## Calculated defect formation energy and maximum shift of a host atom of hydrogen interstitials in crystals that contain tin

For 20 hydrogen interstitials in crystals that contain tin, the defect formation energy and maximum shift of a host atom were computed with PBEsol in the unnamed code, and the results appear in the table.

| crystal | crystal structure | defect | defect formation energy (eV) | max. shift of a host atom (Å) |
|---|---|---|---|---|
| Si2Ge7Sn5 | R3m | H interstitial, cell of 43 atoms | 1.002 | 1.964 |
| Si2Ge3Sn | P3m1 | H interstitial, cell of 49 atoms | 0.807 | 0.834 |
| Si2GeSnC2 | I-4m2 | H interstitial, cell of 31 atoms | 0.022 | 0.676 |
| Si5Ge7Sn2 | Imm2 | H interstitial, cell of 29 atoms | 1.076 | 0.634 |
| Ge4Sn | C2/m | H interstitial, cell of 31 atoms | 1.270 | 0.567 |
| Zn3Al2SnO8 | Cm | H interstitial, cell of 29 atoms | 1.254 | 0.394 |
| SiGe3Sn2N8 | R3m | H interstitial, cell of 29 atoms | 1.210 | 0.370 |
| Sn2TeS3 | R-3m | H interstitial, cell of 25 atoms | 0.109 | 0.366 |
| Sn2Pb5Se3S4 | Imm2 | H interstitial, cell of 29 atoms | 1.421 | 0.316 |
| Si8Ge5Sn | R3m | H interstitial, cell of 43 atoms | 1.052 | 0.314 |
| Si2GeSnO8 | Imm2 | H interstitial, cell of 37 atoms | 1.883 | 0.274 |
| Sr4SnO6 | R-3c | H interstitial, cell of 45 atoms | 1.510 | 0.255 |
| Ag4SnBi | F-43m | H interstitial, cell of 25 atoms | 0.402 | 0.249 |
| Pt2Sn3 | P6_3/mmc | H interstitial, cell of 31 atoms | 0.800 | 0.176 |
| ZrHfGeSnO8 | I-4 | H interstitial, cell of 25 atoms | 2.706 | 0.176 |
| CuSn | NiAs type | H interstitial, cell of 33 atoms | 0.697 | 0.165 |
| Ba2GaSnP | P2_1/m | H interstitial, cell of 31 atoms | 0.128 | 0.139 |
| Cu3Sn | P6_3/mmc | H interstitial, cell of 25 atoms | 0.747 | 0.124 |
| Si3Sn9O16 | C222 | H interstitial, cell of 29 atoms | 1.137 | 0.069 |
| TiSnS4 | Imma | H interstitial, cell of 37 atoms | 1.961 | 0.039 |

Across these crystals, the maximum shift of a host atom and the defect formation energy appeared to vary independently. The H interstitial in SiGe3Sn2N8 and the H interstitial in Sn2TeS3 matched closely in maximum shift of a host atom, with 0.370 Å and 0.366 Å, while their defect formation energies of 1.210 eV and 0.109 eV were clearly apart. The maximum shift of a host atom ranged from 0.039 Å for the H interstitial in TiSnS4 to 1.964 Å for the H interstitial in Si2Ge7Sn5. The mean maximum shift of a host atom was 0.645 Å for the 9 crystals that contain germanium and 0.208 Å for the remainder.

All defects were treated as neutral. Their energies assumed that atoms were exchanged with the pure elements.